For 15 crystals of space group P-3m1 that contain germanium the table gives maximum zone-centre phonon frequency without LO shift, minimum optical phonon frequency and density, each value calculated at the PET-OMAD-S level with UPET 0.3.1.

```
crystal    max. phonon at Γ, no LO shift (cm⁻¹)  min. optical phonon at Γ (cm⁻¹)  density (g/cm³)
Ge3SeS2                                     239                            −86.9              5.0
Ta4V6SiGe                                   424                             89.5             10.8
Cs2PtGe2                                    392                            −25.4              4.6
Ta3SiGe2                                    404                             58.2             11.5
Ge2Sn                                       253                             38.3              5.5
Sc3Ge2Cl                                    271                             87.0              4.3
SiGe3                                       388                             51.5              4.6
Li13Ge5                                     415                             49.0              2.9
GeSn2S3                                     224                            −45.7              5.1
Ge3Sn                                       264                             28.0              5.4
Ge6SeS5                                     242                            −86.9              4.8
SiGe5                                       383                             40.9              4.9
SiGe2                                       393                             59.2              4.4
ZnPtGe2                                     248                             53.5              9.5
Ge2Pb                                       245                             25.3              6.8
```

If you run down the column, Ta4V6SiGe has the highest maximum zone-centre phonon frequency without LO shift at 424 cm⁻¹, and GeSn2S3 has the lowest at 224 cm⁻¹. There is a tendency here: where the minimum optical phonon frequency is higher, the maximum zone-centre phonon frequency without LO shift is usually higher too. The tendency does not hold for every pair. ZnPtGe2 has the higher minimum optical phonon frequency (53.5 cm⁻¹ against −25.4 cm⁻¹ for Cs2PtGe2), yet its maximum zone-centre phonon frequency without LO shift of 248 cm⁻¹ is lower than that of Cs2PtGe2, at 392 cm⁻¹. Comparing Sc3Ge2Cl with Li13Ge5 gives another case that breaks the pattern, since Sc3Ge2Cl has the higher minimum optical phonon frequency, 87.0 cm⁻¹ compared with 49.0 cm⁻¹, and yet its maximum zone-centre phonon frequency without LO shift of 271 cm⁻¹ is lower than the 415 cm⁻¹ of Li13Ge5. The mean maximum zone-centre phonon frequency without LO shift is 398 cm⁻¹ for the 5 crystals that contain silicon and 279 cm⁻¹ for all the rest. The phonon frequencies here follow a convention worth spelling out: a negative value marks an imaginary frequency, and an imaginary frequency says the structure can't stay stable in this form.